Crystals that contain sodium: effective electron mass, volume per atom and band gap

We ran PBEsol calculations in the unnamed code for 7 crystals that contain sodium. The table shows the resulting effective electron mass, volume per atom and band gap. The mean atomic mass was not computed. It is taken from each formula.

```
crystal     structure  electron mass (mₑ)  volume per atom (Å³)  mean atomic mass (u)  band gap (eV)
Na4PbO4           P-1                 0.4                 15.58                  40.4           1.37
Na3Sb        P6_3/mmc                 0.1                 28.88                  47.7           0.43
KNaAl2Te4        I422                 0.3                 29.58                  78.3           1.44
Na2CuPS4          I-4                 0.3                 20.46                  33.6           2.07
NaHO           P2_1/m                 0.5                 10.40                  13.3           3.00
Na4SnO4           P-1                 0.4                 14.97                  30.5           2.15
NaLiCu2Se2       Immm                 0.4                 24.97                  52.5           0.79
```

The band gap is largest for NaHO, with 3.00 eV, and smallest for Na3Sb, with 0.43 eV. Crystals with a larger band gap mostly have a lower mean atomic mass. KNaAl2Te4 and Na3Sb break the trend. With 1.44 eV, the band gap of KNaAl2Te4 is larger than the 0.43 eV of Na3Sb. The mean atomic mass of KNaAl2Te4 is higher, though: 78.3 u against 47.7 u. Of the crystals, 3 contain oxygen. Their mean band gap is 2.17 eV, against 1.18 eV for the others.